# Crystals with the rutile structure and their lattice parameter c, band gap and mean nearest-neighbour distance

The table lists lattice parameter c, band gap and mean nearest-neighbour distance for 10 crystals with the rutile structure. All values were calculated with PW91 in VASP 6.6.1.

```
crystal   c (Å)  band gap (eV)  mean nearest-neighbour distance (Å)
NaO2     4.7213            0.0                               1.6557
PbO2     4.9078            1.1                               1.8098
GeO2     2.9270            1.1                               1.9116
MgH2     3.0046            3.8                               1.9370
RuO2     3.1237            0.0                               1.9553
OsO2     3.2209            0.0                               1.9740
SnO2     3.2397            0.7                               2.0905
HfO2     3.2254            3.9                               2.0956
OsS2     3.7071            0.0                               2.3414
OsSe2    3.9101            0.0                               2.4721
```

Of all entries, OsSe2 has the largest mean nearest-neighbour distance (2.4721 Å) and NaO2 the smallest (1.6557 Å). No clear trend links mean nearest-neighbour distance to band gap in this set. In OsO2 1.9740 Å, OsS2 2.3414 Å, OsSe2 2.4721 Å, only one element changes, going down a group, and the mean nearest-neighbour distance increases every time. Similar mean nearest-neighbour distances (1.9370 Å for MgH2, 1.9553 Å for RuO2) do not bring similar band gaps here: 3.8 eV against 0.0 eV.